Calculated mean nearest-neighbour distance and density of crystals of two elements

The table below lists the mean nearest-neighbour distance and density of 11 crystals of two elements. All values were calculated with r2SCAN+SOC using VASP 6.6.1.

```
crystal    structure  mean nearest-neighbour distance (Å)  density (g/cm³)
SnTe       rock salt                                3.186             6.33
TlCl     zinc blende                                3.077             4.44
PbS        NiAs type                                2.993             7.45
AlF3       ReO3 type                                1.796             3.01
InN      zinc blende                                2.167             6.83
ZrO2        fluorite                                2.204             6.21
TiO2        fluorite                                2.079             4.79
RuSi       CsCl type                                2.526             8.64
InAs     zinc blende                                2.645             5.53
MoC      zinc blende                                2.023             7.03
TaAs          I4_1md                                2.613            12.20
```

The density ranges from 3.01 g/cm³ for AlF3 to 12.20 g/cm³ for TaAs. The density and the mean nearest-neighbour distance do not appear to be related in any clear way for the crystals listed here.